## Results for point defects in crystals that contain oxygen: maximum atomic spin moment and gap between filled and empty levels

The following table contains the calculated maximum atomic spin moment and gap between filled and empty levels for 6 point defects in crystals that contain oxygen. All values were obtained with r2SCAN in VASP. Structural relaxation had been carried out beforehand with PBE+D3(BJ), and those structures were used without change.

| crystal | crystal structure | defect | max. spin moment of an atom (μB) | gap between filled and empty levels (eV) |
|---|---|---|---|---|
| V2O5 | Pmmn | 12.5% Sn | 0.75 | 1.55 |
| CrO3 | Ama2 | Cl-doped, cell of 32 atoms | 1.05 | 1.28 |
| Si3As2O9 | P6_3/m | As vacancy, cell of 27 atoms | 0.80 | 0.70 |
| Bi2SeO5 | Aem2 | Sn-doped, cell of 32 atoms | 0.42 | 0.65 |
| ZnPb3O4 | P4mm | 16.7% In | 0.30 | 0.52 |
| Hg2SiO4 | Fddd | Hg vacancy, cell of 27 atoms | 0.36 | 0.04 |

- The largest gap between filled and empty levels in the set belonged to V2O5 with 12.5% Sn, at 1.55 eV, while the Hg vacancy in Hg2SiO4 had the smallest gap between filled and empty levels, at 0.04 eV.
- A tendency was seen for the maximum atomic spin moment to be larger in crystals with a larger gap between filled and empty levels.
- An exception was V2O5 with 12.5% Sn, whose gap between filled and empty levels of 1.55 eV exceeded the 1.28 eV of Cl-doped CrO3, while its maximum atomic spin moment of 0.75 μB was smaller than the 1.05 μB of Cl-doped CrO3.